The outward shift of the neighbours, maximum shift of a host atom and defect formation energy of point defects in crystals that contain scandium

This table holds calculated values, not measured ones: the outward shift of the neighbours, maximum shift of a host atom and defect formation energy of 11 point defects in crystals that contain scandium, obtained with MACE-MPA-0 in MACE.

| crystal | crystal structure | defect | mean outward shift of neighbours (Å) | max. shift of a host atom (Å) | defect formation energy (eV) |
|---|---|---|---|---|---|
| ScPt3 | Cu3Au type | Pt-on-Sc antisite, cell of 32 atoms | -0.008 | 0.01 | 0.15 |
| ScNi2Si2 | I4/mmm | Ni-on-Si antisite, cell of 25 atoms | -0.001 | 0.04 | 1.36 |
| ScGaO3 | P6_3/mmc | Sc-on-Ga antisite, cell of 30 atoms | 0.071 | 0.09 | -4.70 |
| ScAl2 | cubic Laves | Al vacancy, cell of 23 atoms | -0.102 | 0.11 | 0.79 |
| Sc4InN5 | R-3m | N vacancy (site 2 of 3), cell of 29 atoms | 0.132 | 0.14 | 3.64 |
| YScInN3 | P3m1 | In vacancy (site 2 of 2), cell of 35 atoms | 0.144 | 0.17 | 1.96 |
| ScGaS3 | – | Sc-on-Ga antisite, sheet, cell of 35 atoms | 0.130 | 0.17 | -2.22 |
| ScAl2InO6 | R3 | In-on-Al antisite (site 2 of 2), cell of 40 atoms | 0.165 | 0.20 | 4.52 |
| Y2ScAlN4 | P2/m | N vacancy (next to 1 Al, 2 Sc and 3 Y), cell of 31 atoms | 0.089 | 0.24 | 2.90 |
| ScAl3O6 | Cm | O vacancy (next to 2 Al and 1 Sc), cell of 29 atoms | -0.049 | 0.44 | 7.30 |
| ScGa3O6 | Cm | Ga vacancy (site 2 of 3), cell of 29 atoms | 0.190 | 0.46 | 8.09 |

As a tendency, the defect formation energy and the maximum shift of a host atom rise together in this table. The tendency does not hold for the Ni-on-Si antisite in ScNi2Si2 and the Sc-on-Ga antisite in ScGaS3. The defect formation energy of the Ni-on-Si antisite in ScNi2Si2 is 1.36 eV and that of the Sc-on-Ga antisite in ScGaS3 is -2.22 eV, but the maximum shift of a host atom of the Ni-on-Si antisite in ScNi2Si2, 0.04 Å, is smaller than the 0.17 Å of the Sc-on-Ga antisite in ScGaS3. The defect formation energy ranges from -4.70 eV for the Sc-on-Ga antisite in ScGaO3 to 8.09 eV for the Ga vacancy in ScGa3O6. All defects here are neutral. Their energies refer to atoms exchanged with the pure elements.